Calculated minimum direct gaps of crystals that contain sulfur

For 9 crystals that contain sulfur, we report the minimum direct gaps as obtained from calculations with LDA, run in PySCF. The crystal structures used here had already been relaxed with r2SCAN+D3(BJ) before these calculations were run. No calculation is needed for the mean atomic mass, which is obtained from the composition given by the formula.

```
crystal           mean atomic mass (u)  minimum direct gap (eV)
W4Se5S3 (P3m1)                  102.20                    0.943
WSeS (P6_3mc)                    98.29                    1.694
MoTeS (R3m)                      85.20                    1.433
MoTeS (P6_3mc)                   85.20                    1.406
Sb2S3 (Pnma)                     67.94                    1.237
ZrSeS (P3m1)                     67.42                    1.167
RuS2 (Pa-3)                      55.06                    0.978
ZrS2 (CdI2 type)                 51.78                    1.360
As2S3 (P2_1/c)                   49.20                    1.963
```

The minimum direct gap ranges from 0.943 eV for W4Se5S3 up to 1.963 eV for As2S3. The minimum direct gaps do not follow the mean atomic masses in any clear way across this set.